The density of states near the Fermi level and maximum atomic spin moment shown here for 6 crystals that contain sulfur are calculated values. GPAW 26.7.0 was used, with SCAN as the method. The calculations were done on structures that had previously been relaxed with rev-vdW-DF2. The mean atomic mass column is obtained from the formula alone, not from the calculations.

| crystal | structure | DOS within 0.2 eV of the Fermi level (states/eV per atom) | max. spin moment of an atom (μB) | mean atomic mass (u) |
|---|---|---|---|---|
| VFeS2F2 | Pmm2 | 0.586 | 2.908 | 34.82 |
| TaFeS4 | P-6m2 | 0.441 | 2.132 | 60.84 |
| NbFeTe2S2 | P-6m2 | 0.623 | 2.438 | 78.01 |
| FeSbTe2S2 | P-6m2 | 0.571 | 2.197 | 82.82 |
| ReWS4 | P-6m2 | 0.415 | 0.658 | 83.05 |
| TaFeTe2S2 | P-6m2 | 0.789 | 2.462 | 92.69 |

The largest maximum atomic spin moment in the table is found for VFeS2F2 (2.908 μB), the smallest for ReWS4 (0.658 μB). A tendency can be seen for the density of states near the Fermi level to be higher in crystals whose maximum atomic spin moment is larger. This does not hold for every pair. VFeS2F2 has a larger maximum atomic spin moment than NbFeTe2S2 (2.908 μB against 2.438 μB), but a lower density of states near the Fermi level (0.586 states/eV per atom against 0.623 states/eV per atom). NbFeTe2S2 and TaFeTe2S2 are almost alike in maximum atomic spin moment (2.438 μB, 2.462 μB) but clearly apart in density of states near the Fermi level (0.623 states/eV per atom, 0.789 states/eV per atom).